We collect here the surface energy, electron affinity and ionisation energy of 11 films that contain lithium. Each value was computed with PBE using VASP.

```
crystal,crystal structure,film,surface energy (J/m²),electron affinity (eV),ionisation energy (eV)
KLi2PS4(100),I-42m,16.3 Å,0.249,3.407,5.811
Li2HfF6(11-20),P-31m,5.0 Å,0.439,1.639,8.538
LiBiO3(11-20),R-3c,10.9 Å,0.984,7.207,7.306
Li3P(11-20),P6_3/mmc,4.2 Å,0.578,2.285,3.115
Na2LiF3(10-10),P-3m1,5.5 Å,0.542,1.782,7.494
LiPbIO(010),C2/m,10.1 Å,0.164,3.061,5.706
NaLiCl2O8(010),Amm2,6.8 Å,0.079,2.308,7.719
LiMgH3(11-20),R3c,7.4 Å,0.600,2.389,5.370
LiNbO3(10-11),R-3,17.3 Å,0.629,3.707,7.408
Li3AgBrCl3(100),I4mm,5.2 Å,0.103,3.121,6.357
LiC(100),Immm,9.1 Å,0.477,2.724,5.995
```

No systematic trend links the ionisation energy to the electron affinity in this set.